The table lists the minimum direct gap and formation energy of 11 crystals that contain magnesium, calculated with PBE in GPAW 26.7.0. Mean atomic masses are taken from the chemical formula, not calculated.

```
crystal        structure  mean atomic mass (u)  minimum direct gap (eV)  formation energy (eV/atom)
BaMgC2O6            R-3m                    28                      4.2                     -2.1682
MgO             wurtzite                    20                      3.4                     -2.6148
LuYMgO4             I4mm                    50                      3.4                     -3.0166
Mg4SiGeSn2O12         R3                    31                      2.7                     -2.1633
Ca2MgTeO6          Fm-3m                    33                      2.6                     -2.2205
MgTiO3              Pnma                    24                      2.4                     -2.8574
MgCdSn2S4           Amm2                    63                      1.9                     -0.6202
MgZnTe2           Pmn2_1                    86                      1.6                     -0.6553
Ba2MgS3              P-6                    66                      1.6                     -1.5536
Mg6TeS5             P3m1                    36                      1.3                     -1.3178
Mg3CdHg2Te6           Pm                   113                      0.5                     -0.5762
```

BaMgC2O6 has the largest minimum direct gap in the table (4.2 eV), and Mg3CdHg2Te6 has the smallest minimum direct gap (0.5 eV). Where the formation energy is higher, the minimum direct gap is usually smaller. Compare BaMgC2O6 and MgTiO3: formation energy -2.1682 eV/atom and -2.8574 eV/atom, minimum direct gap 4.2 eV and 2.4 eV. Despite the higher formation energy, BaMgC2O6 has the larger minimum direct gap. MgCdSn2S4 and Mg6TeS5 also depart from the trend. The formation energy of MgCdSn2S4 is higher, -0.6202 eV/atom compared with -1.3178 eV/atom, but its minimum direct gap of 1.9 eV is larger than the 1.3 eV of Mg6TeS5. The mean minimum direct gap is 3.1 eV for the 6 crystals that contain oxygen and 1.4 eV for all others.